Computed volume per atom and density of crystals of two elements

The following table reports calculated values of the volume per atom and density for 12 crystals of two elements, obtained at the r2SCAN level in GPAW.

| crystal | volume per atom (Å³) | density (g/cm³) |
|---|---|---|
| VC (rock salt) | 8.98 | 5.823 |
| W6C5 (C2/m) | 10.93 | 16.064 |
| InF3 (P-3m1) | 12.79 | 5.578 |
| TaN (wurtzite) | 12.95 | 12.502 |
| LiPd (CsCl type) | 13.10 | 7.185 |
| GaMo2 (P6_3/mmc) | 15.19 | 9.532 |
| Pd2As (Cmc2_1) | 15.79 | 10.087 |
| NaO (P6_3/mmc) | 16.04 | 2.018 |
| ZrOs2 (P6_3/mmc) | 16.66 | 15.673 |
| SrH2 (fluorite) | 16.81 | 2.951 |
| AlSb (CsCl type) | 21.97 | 5.621 |
| AgSn4 (Ccce) | 25.59 | 7.562 |

The densities do not follow the volumes per atom in any recognisable way across these crystals. Density follows directly from two quantities, the mean atomic mass and the volume per atom: dividing the former, in u, by the latter, in Å³, and multiplying by 1.6605 yields the density in g/cm³. Although the volumes per atom of InF3 (12.79 Å³) and TaN (12.95 Å³) are almost equal, their densities differ markedly, at 5.578 g/cm³ and 12.502 g/cm³.